Calculated density and lattice parameter a for crystals of the Cu3Au type

For 13 crystals of the Cu3Au type, the density and lattice parameter a were calculated with r2SCAN using VASP 6.6.1, and the results are collected in the table below.

| crystal | density (g/cm³) | a (Å) |
|---|---|---|
| ThSc3 | 5.71 | 4.7423 |
| Cd3Pd | 9.90 | 4.2062 |
| Li3Au | 5.87 | 3.9491 |
| NaIn3 | 6.09 | 4.6449 |
| Hf3Cu | 12.99 | 4.2470 |
| La3Sn | 6.92 | 5.0470 |
| NbCo3 | 9.49 | 3.6132 |
| MnCu3 | 8.18 | 3.6803 |
| MgPb3 | 9.34 | 4.8608 |
| AuBi3 | 12.28 | 4.8115 |
| MgGa3 | 5.44 | 4.1465 |
| NiMo3 | 10.04 | 3.8554 |
| ZrNi3 | 8.63 | 3.7182 |

In terms of density, Hf3Cu (12.99 g/cm³) and MgGa3 (5.44 g/cm³) mark the two ends of the range. There is no evident trend linking the density to the lattice parameter a across these entries. Cd3Pd and Hf3Cu have almost the same lattice parameter a (4.2062 Å and 4.2470 Å) but a clearly different density (9.90 g/cm³ and 12.99 g/cm³).